# Calculated density of states near the Fermi level and maximum shift of a host atom of point defects in crystals that contain lithium

The table below lists 10 point defects in crystals that contain lithium with their density of states near the Fermi level and maximum shift of a host atom, all calculated with r2SCAN in VASP.

| crystal | crystal structure | defect | DOS within 0.4 eV of the Fermi level (states/eV per atom) | max. shift of a host atom (Å) |
|---|---|---|---|---|
| LiGa | Fd-3m | Ga-on-Li antisite, cell of 32 atoms | 0.1 | 0.0 |
| Li5Sn2 | R-3m | Li vacancy (next to 4 Li and 4 Sn), cell of 27 atoms | 0.2 | 0.4 |
| Li2Si | R-3m | Li vacancy (13-fold site), cell of 23 atoms | 0.2 | 0.2 |
| LiAl2Pt | Heusler | Al-on-Pt antisite, cell of 32 atoms | 0.2 | 0.1 |
| LiHg | CsCl type | H interstitial, cell of 33 atoms | 0.3 | 0.3 |
| Li2CdPd | Heusler | Pd-on-Cd antisite, cell of 32 atoms | 0.3 | 0.1 |
| Li2CdGe | Heusler | Cd vacancy, cell of 31 atoms | 0.3 | 0.2 |
| Li3Pb | Fm-3m | Li vacancy (next to 4 Li and 4 Pb), cell of 31 atoms | 0.3 | 0.2 |
| LiMg2Pt | Heusler | Mg vacancy, cell of 31 atoms | 0.3 | 0.9 |
| Ba2LiOsO6 | Fm-3m | Li vacancy, cell of 39 atoms | 0.5 | 0.1 |

Looking at the maximum shift of a host atom, the Mg vacancy in LiMg2Pt comes out on top with 0.9 Å, and the Ga-on-Li antisite in LiGa comes last with 0.0 Å. We see no clear link between the maximum shift of a host atom and the density of states near the Fermi level for these crystals.